Crystals of four elements: formation energy, density and mean nearest-neighbour distance

We used the unnamed code with PBEsol to calculate the formation energy, density and mean nearest-neighbour distance of 13 crystals of four elements. The table shows what came out.

\begin{tabular}{lrrrr}
\hline
crystal & structure & formation energy (eV/atom) & density (g/cm³) & mean nearest-neighbour distance (Å) \\
\hline
GaCuAg5Sn & Amm2 & 0.0010 & 9.9 & 2.8157 \\
Sc2Al2SiO8 & C2/m & -3.0793 & 3.8 & 1.8511 \\
NaScBi2As2 & Pmm2 & -0.4170 & 7.0 & 2.8691 \\
Sr2MnTeO6 & I4/m & -2.0816 & 5.9 & 2.0947 \\
LaYPt4Si4 & P4mm & -1.1571 & 10.7 & 2.5751 \\
AlGaIn2Sb4 & Cm & -0.0862 & 5.3 & 2.6961 \\
InAgSeS & R-3m & -0.3522 & 6.8 & 2.7140 \\
La3Mo2N3O4 & I-4m2 & -2.1274 & 7.4 & 2.1302 \\
RbAlCuN2 & P-4m2 & -0.1746 & 4.1 & 2.1707 \\
Al2In4Sb3P3 & Cm & -0.1477 & 4.8 & 2.5627 \\
Sr2CaTi3O9 & P4/mmm & -3.2327 & 4.8 & 2.0912 \\
Sr2NbRuO6 & P4/mmm & -2.4998 & 6.2 & 2.1316 \\
NaGa2CuTe4 & I-42m & -0.3044 & 5.1 & 2.6286 \\
\hline
\end{tabular}

Most of the time, the crystals whose mean nearest-neighbour distance is larger are also the ones whose formation energy is higher. NaScBi2As2 and Al2In4Sb3P3 depart from this pattern. The mean nearest-neighbour distance is larger for NaScBi2As2 (2.8691 Å) than for Al2In4Sb3P3 (2.5627 Å), yet the formation energy of NaScBi2As2, at -0.4170 eV/atom, is lower than the -0.1477 eV/atom found for Al2In4Sb3P3. The same thing happens with LaYPt4Si4 and RbAlCuN2. Even though LaYPt4Si4 has the larger mean nearest-neighbour distance, at 2.5751 Å versus 2.1707 Å, its formation energy is lower: -1.1571 eV/atom for LaYPt4Si4 and -0.1746 eV/atom for RbAlCuN2. RbAlCuN2 (2.1707 Å) and Sr2NbRuO6 (2.1316 Å) hardly differ in mean nearest-neighbour distance. Their formation energies, however, are -0.1746 eV/atom and -2.4998 eV/atom.